Calculated lattice parameter a, minimum direct gap and lattice parameter b for crystals of space group P2/m that contain nitrogen

Below are lattice parameter a, minimum direct gap and lattice parameter b of 10 crystals of space group P2/m that contain nitrogen. None of the values is measured. They were computed in Quantum ESPRESSO with PBEsol. Mean atomic mass is derived from the formula. It is not an output of the calculations.

| crystal | a (Å) | mean atomic mass (u) | minimum direct gap (eV) | b (Å) |
|---|---|---|---|---|
| La4H3N3 | 5.9908 | 60.07 | 1.163 | 4.00 |
| Y6ScInN8 | 5.8849 | 50.33 | 0.407 | 3.39 |
| Y6ScGaN8 | 5.8648 | 47.51 | 0.239 | 3.35 |
| Y3Sc2InN6 | 5.7447 | 46.29 | 0.489 | 3.33 |
| Y2AlInN4 | 5.5284 | 46.96 | 1.517 | 3.32 |
| Y4Sc3InN8 | 5.7256 | 44.84 | 0.335 | 3.32 |
| Y4Sc3GaN8 | 5.6942 | 42.02 | 0.169 | 3.28 |
| Sc5GaN6 | 5.4442 | 31.55 | 0.220 | 3.13 |
| InAlN2 | 5.4094 | 42.45 | 1.884 | 3.11 |
| ScAl2InN4 | 5.2440 | 33.72 | 1.904 | 3.06 |

For lattice parameter b, La4H3N3 leads with 4.00 Å. ScAl2InN4 comes last with 3.06 Å. The trend is positive. A larger lattice parameter a usually comes with a larger lattice parameter b. Y4Sc3GaN8 and Y2AlInN4 form an exception. Y4Sc3GaN8 has a larger lattice parameter a (5.6942 Å against 5.5284 Å). Its lattice parameter b is smaller all the same (3.28 Å against 3.32 Å). Of the crystals listed, 3 contain aluminium. On average, their lattice parameter b is 3.16 Å. For the others it is 3.40 Å.